# Crystals that contain lithium: minimum direct gaps

Below are the minimum direct gaps of 8 crystals that contain lithium. They were calculated with AM05. The program was ABINIT 10.8.3. Before these calculations, the structures were relaxed with another method. That method was PBEsol. The column for mean atomic mass needs no calculation. It is taken from the chemical formula.

| crystal | structure | minimum direct gap (eV) | mean atomic mass (u) |
|---|---|---|---|
| LiBeAs | P4/nmm | 1.2 | 30.3 |
| Li2S | antifluorite | 4.3 | 15.3 |
| LiBeP | P4/nmm | 1.5 | 15.6 |
| LiNbO3 | C2/m | 3.8 | 29.6 |
| LiAlO2 | R-3m | 6.5 | 16.5 |
| Li6AsClO5 | F-43m | 3.8 | 17.8 |
| LiNbO2 | P6_3/mmc | 1.7 | 33.0 |
| LiBeSb | P4/nmm | 0.8 | 45.9 |

The minimum direct gap ranges from 0.8 eV for LiBeSb to 6.5 eV for LiAlO2. In most cases, the crystal with the higher mean atomic mass has the smaller minimum direct gap. LiNbO3 and LiBeP go against this tendency. The mean atomic mass of LiNbO3 is higher, at 29.6 u against 15.6 u. Yet its minimum direct gap is larger, at 3.8 eV against 1.5 eV. In the series LiBeP 1.5 eV, LiBeAs 1.2 eV, LiBeSb 0.8 eV, one element is replaced by the next one down its group. The minimum direct gap decreases with each step. The mean atomic mass is almost equal for Li2S (15.3 u) and LiBeP (15.6 u). The minimum direct gap is not. It is 4.3 eV for Li2S and 1.5 eV for LiBeP. The 3 crystals that contain beryllium have a mean minimum direct gap of 1.2 eV. The remaining crystals have a mean of 4.0 eV.